Point defects in crystals that contain cadmium: change in volume per atom and distance to the site's neighbours

Below you will find 12 point defects in crystals that contain cadmium with their change in volume per atom and distance to the site's neighbours, all of them computed with r2SCAN in VASP 6.6.1.

```
crystal,crystal structure,defect,change in volume (%),mean distance to neighbours (Å)
ZnCdO2,P3m1,"P-doped, cell of 32 atoms",3.3,2.27
Cd3SeS2,P3m1,8.33% Ga,-0.6,2.42
Zn3Cd5Se4S4,Cm,20% Ga,-1.1,2.43
Nb2Cd3P4,P-43m,"Mg-doped, cell of 36 atoms",-0.3,2.50
CdO,rock salt,12.5% As,8.8,2.55
BeCdHgSe3,P3m1,"Au-doped, cell of 24 atoms",-1.8,2.57
Cd4Te3Se,Pmm2,"Sb-doped, cell of 32 atoms",1.0,2.76
MgCd4Te4Se,Cm,12.5% Sb,-0.3,2.78
CdTe,zinc blende,"Bi-doped, cell of 32 atoms",0.3,2.84
CdPb3S4,Pmmm,8.33% Sb,-0.1,2.85
CdSb,Pbca,12.5% Al,-0.7,2.86
ZnCdTe2,P-4m2,25% Bi,4.3,3.04
```

CdO with 12.5% As has the largest change in volume per atom in the table, 8.8 %, and Au-doped BeCdHgSe3 the smallest, −1.8 %. The distance to the site's neighbours does not follow the change in volume per atom in any obvious pattern here. Taking the 5 crystals that contain selenium on their own, their change in volume per atom averages −0.6 %, against 2.2 % for the rest.